Refractive index and Young's modulus of crystals of three elements: Calculated Values

For 16 crystals of three elements, the refractive index and Young's modulus were calculated with PBEsol using VASP 6.6.1, and the table gives the results.

| crystal | structure | long-wavelength refractive index | Young's modulus (GPa) |
|---|---|---|---|
| TiNiGe | half-Heusler | 4.66 | 228 |
| Ca4SO3 | Pm-3m | 2.10 | 153 |
| MgTiO3 | cubic perovskite | 2.53 | 237 |
| LiAlC | half-Heusler | 2.71 | 309 |
| Al4SeS3 | Pm | 2.51 | 39 |
| Al5AsP4 | I-4 | 2.93 | 113 |
| ZrHfO4 | Cmmm | 2.22 | 261 |
| Ga2CdS4 | spinel | 2.81 | 73 |
| BaSr2Cl6 | P-6 | 1.85 | 47 |
| Li8TeS3 | Pm-3m | 2.07 | 67 |
| LaTlSe2 | R-3m | 2.85 | 54 |
| RbInTe2 | I4/mcm | 2.74 | 27 |
| SiGeO4 | I4_1md | 1.97 | 404 |
| LuYF6 | Fm-3m | 1.42 | 85 |
| PbSb2O6 | P-31m | 2.12 | 120 |
| Al3AsP2 | P-4m2 | 2.95 | 111 |

The refractive index and the Young's modulus vary here without an evident connection.